### Calculated distance to the site's neighbours and change in volume per atom for point defects in crystals that contain carbon

For 6 point defects in crystals that contain carbon, distance to the site's neighbours and change in volume per atom were calculated with PET-OMat-S, using UPET. The results are collected below.

```
crystal   crystal structure                      defect  mean distance to neighbours (Å)  change in volume (%)
Ti4Al2CN              P-3m1                    12.5% Ga                           2.9471                 -0.12
Ca2SiCO6                R32                      25% Na                           2.5318                  3.44
SnC                  P6_3mc                     6.25% N                           2.2319                 -0.28
WSiC2                  P3m1                    12.5% In                           2.2022                  1.74
TiW2CN2               P-6m2  Mo-doped, cell of 24 atoms                           2.1786                 -0.20
SiC                     R3m                     4.76% B                           1.9459                  1.15
```

Compared crystal by crystal, distance to the site's neighbours and change in volume per atom follow no recognizable pattern. The change in volume per atom ranges from -0.28 % for SnC with 6.25% N to 3.44 % for Ca2SiCO6 with 25% Na. Splitting the table by whether the crystals contain silicon gives a mean change in volume per atom of 2.11 % for those 3 and -0.20 % for the others.